Calculated values of maximum shift of a host atom, density of states near the Fermi level and outward shift of the neighbours are reported here for 9 yttrium vacancies. They were obtained with GPAW at the PBEsol level.

```
crystal  crystal structure                                                              defect  max. shift of a host atom (Å)  DOS within 0.4 eV of the Fermi level (states/eV per atom)  mean outward shift of neighbours (Å)
YPt3            Cu3Au type                                         Y vacancy, cell of 31 atoms                            0.1                                                       0.73                                -0.087
YTiGe               P4/nmm                                         Y vacancy, cell of 23 atoms                            0.2                                                       1.12                                 0.011
YGa2                P6/mmm                                         Y vacancy, cell of 23 atoms                            0.4                                                       0.49                                -0.049
YSe                 I4/mmm  Y vacancy, −2% biaxial strain in the (001) plane, cell of 31 atoms                            0.1                                                       0.42                                -0.086
YAs              rock salt                                         Y vacancy, cell of 31 atoms                            0.0                                                       0.28                                 0.008
YCI                      –                                  Y vacancy, sheet, cell of 23 atoms                            0.2                                                       0.23                                 0.121
YB6                  Pm-3m                                         Y vacancy, cell of 27 atoms                            0.0                                                       0.06                                -0.009
YHfFe4               F-43m                                         Y vacancy, cell of 23 atoms                            0.3                                                       0.98                                -0.082
YAu              CsCl type                                         Y vacancy, cell of 31 atoms                            0.2                                                       0.66                                 0.184
```

The values of outward shift of the neighbours span the interval between -0.087 Å, for the Y vacancy in YPt3, and 0.184 Å, for the Y vacancy in YAu. No clear relation between the outward shift of the neighbours and the density of states near the Fermi level is apparent in this table.